Below are the mean nearest-neighbour distance and surface energy of 16 films with (110) faces that contain copper. They come from PET-OMat-S calculations in UPET 0.3.1.

| crystal | crystal structure | film | mean nearest-neighbour distance (Å) | surface energy (J/m²) |
|---|---|---|---|---|
| Co2Cu(110) | I4/mmm | 5.4 Å | 2.41 | 2.20 |
| Zn2NiCu(110) | Pmmm | 4.2 Å | 2.52 | 1.17 |
| Al4CuPt(110) | Cmme | 8.9 Å | 2.52 | 1.08 |
| CrFeNiCu(110) | P4mm | 3.4 Å | 2.37 | 2.21 |
| ErYCu2(110) | Heusler | 4.8 Å | 2.72 | 0.86 |
| Al2Cu(110) | antifluorite | 4.1 Å | 2.48 | 1.22 |
| NiCu3(110) | Pmmm | 6.2 Å | 2.49 | 1.60 |
| CuCl(110) | zinc blende | 13.1 Å | 2.24 | -0.08 |
| Ni2CuIr(110) | Pmmm | 8.4 Å | 2.54 | 1.92 |
| NiCuAgSn(110) | F-43m | 6.5 Å | 2.64 | 0.91 |
| GaCuS2(110) | I-42d | 7.5 Å | 2.25 | 0.41 |
| CoNiCu(110) | I4mm | 7.1 Å | 2.43 | 2.21 |
| CuPt(110) | P4/mmm | 7.8 Å | 2.64 | 1.75 |
| YCu(110) | CsCl type | 12.1 Å | 2.88 | 0.91 |
| AlNiCu(110) | half-Heusler | 9.9 Å | 2.37 | 1.26 |
| MnAl2Cu(110) | P4/mmm | 7.9 Å | 2.56 | 1.50 |

In this table, surface energy and mean nearest-neighbour distance show no clear relation.